### On the minimum optical phonon frequency, effective hole mass and electronic permittivity of crystals of two elements

This section records the minimum optical phonon frequency, effective hole mass and electronic permittivity calculated for 11 crystals of two elements. All values came from PBEsol calculations carried out in VASP.

| crystal | structure | min. optical phonon at Γ (cm⁻¹) | hole mass (mₑ) | electronic relative permittivity |
|---|---|---|---|---|
| Na2Se | antifluorite | 158.5 | 0.729 | 4.0 |
| SrH2 | fluorite | 627.3 | 0.308 | 3.8 |
| K2S3 | Cmc2_1 | 62.3 | 2.173 | 4.4 |
| SiSe2 | C222_1 | -34.0 | 1.922 | 7.0 |
| SiC3 | P-4m2 | 469.4 | 0.440 | 7.2 |
| KS | P6_3/mmc | 57.2 | 1.085 | 3.5 |
| BAs | wurtzite | 130.2 | 0.297 | 9.7 |
| CaF2 | Pnnm | 47.6 | 4.611 | 2.1 |
| GeO2 | Fddd | -121.6 | 2.422 | 2.8 |
| SrH2 | Pnma | 80.5 | 2.425 | 4.3 |
| Be2C | antifluorite | 652.8 | 0.298 | 7.0 |

The table showed a tendency for the minimum optical phonon frequency to be lower in crystals where the effective hole mass was larger. Compared with SiSe2, SrH2 (Pnma) had a larger effective hole mass, 2.425 mₑ against 1.922 mₑ, and yet a higher minimum optical phonon frequency, 80.5 cm⁻¹ against -34.0 cm⁻¹, contrary to the tendency. Another such case was found for SrH2 (fluorite) and BAs. Of the two, SrH2 (fluorite) had the larger effective hole mass, at 0.308 mₑ compared with 0.297 mₑ for BAs, but its minimum optical phonon frequency was higher, at 627.3 cm⁻¹ against 130.2 cm⁻¹. The crystals BAs and Be2C had nearly the same effective hole mass (0.297 mₑ and 0.298 mₑ) but clearly different values of minimum optical phonon frequency (130.2 cm⁻¹ and 652.8 cm⁻¹).

Imaginary phonon frequencies were written as negative values in the table. A structure with one or more of them was taken as not stable in this form.